This brief covers 10 crystals of space group Imm2. The longitudinal speed of sound, Poisson's ratio and transverse speed of sound in the table come from my PET-OMat-S calculations in UPET 0.3.1.

| crystal | longitudinal speed of sound (km/s) | Poisson's ratio | transverse speed of sound (km/s) |
|---|---|---|---|
| CuAuSn2 | 3.4 | 0.3362 | 1.71 |
| GePb5C4 | 3.7 | 0.2442 | 2.16 |
| AlGa2Sb2P | 4.6 | 0.2452 | 2.68 |
| Ga2InAsP2 | 5.0 | 0.2528 | 2.86 |
| ZrHf2TiVN5 | 6.3 | 0.3212 | 3.23 |
| Al5Ga2InAs2N6 | 6.6 | 0.2842 | 3.61 |
| Al2GaAsP2 | 6.4 | 0.2504 | 3.66 |
| Al2GaIn2N5 | 7.0 | 0.2609 | 3.96 |
| Zr3HfTiN5 | 7.2 | 0.2665 | 4.05 |
| HfVN2 | 7.0 | 0.2252 | 4.16 |

The transverse speed of sound does not follow the Poisson's ratio in any clear way here. The Poisson's ratio is highest for CuAuSn2 and lowest for HfVN2, at 0.3362 and 0.2252 respectively.